**Worked example: shear modulus and transverse speed of sound for crystals that contain zirconium**

Below are 14 crystals that contain zirconium. Their shear modulus and transverse speed of sound were computed at the MACE-MPA-0 level with MACE 0.3.16. The mean atomic mass is not a calculated result. It follows directly from the chemical formula.

```
crystal,structure,shear modulus (GPa),transverse speed of sound (km/s),mean atomic mass (u)
ZrHfSi2S8,I-4m2,28.5,2.8,48.53
Zr4HfSe10,R-3m,41.6,2.5,88.87
ZrHf2NiSi4,Pm,58.6,2.7,77.40
ZrNb3O8,Pmmm,66.3,3.5,41.49
ZrHfCo4Ge4,Cmmm,67.5,2.7,79.60
NaLuZr2O6,Fm-3m,68.0,3.5,47.64
BaZr2PbO6,P4/mmm,76.9,3.4,62.30
ZrHfNi4Si4,Cmmm,79.5,3.3,61.68
ZrHfTiSiO8,Imm2,94.7,4.0,39.47
ZrTa3Nb2N3,Cm,95.1,2.9,95.77
ZrHfWN3,P3m1,99.2,2.9,82.60
Zr3Ti3MoN7,Cm,107.6,4.0,43.66
Zr4HfN5,C2/m,128.6,3.9,61.34
ZrMoN2,P6_3/mmc,131.9,4.1,53.80
```

The shear modulus ranges from 28.5 GPa for ZrHfSi2S8 to 131.9 GPa for ZrMoN2. So ZrMoN2 has the highest value, and ZrHfSi2S8 has the lowest. Compare any two crystals in the table. In most cases, the one with the higher transverse speed of sound also has the higher shear modulus.

An example against the trend is ZrNb3O8 compared with ZrTa3Nb2N3. With 3.5 km/s against 2.9 km/s, ZrNb3O8 has the higher transverse speed of sound. Its shear modulus, however, is lower: 66.3 GPa against 95.1 GPa. Next, compare NaLuZr2O6 with ZrHfWN3. This comparison also goes against the tendency. The transverse speed of sound is 3.5 km/s for NaLuZr2O6 and 2.9 km/s for ZrHfWN3, so the transverse speed of sound of NaLuZr2O6 is higher. The shear modulus is 68.0 GPa for NaLuZr2O6 and 99.2 GPa for ZrHfWN3. Thus the shear modulus of NaLuZr2O6 is lower than that of ZrHfWN3. Some crystals here contain nitrogen, namely 5 of them. Their shear modulus averages 112.5 GPa. The rest average 64.6 GPa.